Calculated mean nearest-neighbour distance and elastic constant C13 for a set of crystals of space group R3m that contain sulfur

UPET calculations with PET-MAD-S 1.6+D3(BJ) give the mean nearest-neighbour distance and elastic constant C13 of the 15 crystals of space group R3m that contain sulfur listed here.

```
crystal	mean nearest-neighbour distance (Å)	C13 (GPa)
SiPbCS	2.0262	4.8
BeCdSeS	2.2286	42.8
GaCuTeS	2.3401	31.1
MgZn4SeS4	2.3519	43.6
LiGaTeS	2.3523	17.1
Zn4HgSe2S3	2.3660	42.8
MoS2	2.4039	7.7
Al4TeSe2S	2.4665	10.0
KGaTeS	2.4829	16.3
Mo2TeSe2S	2.5236	8.8
Cd7Se2S5	2.5508	43.5
Hg7Se3S4	2.5869	39.5
BiSbS3	2.7293	24.0
InSbTe2S	2.8908	18.0
Bi2TeSeS	2.9457	22.8
```

The elastic constant C13 ranges from 4.8 GPa for SiPbCS to 43.6 GPa for MgZn4SeS4. Across the table, the elastic constant C13 gives little indication of the mean nearest-neighbour distance. Crystals that contain selenium (8 in total) average 31.7 GPa in elastic constant C13, the others 17.0 GPa.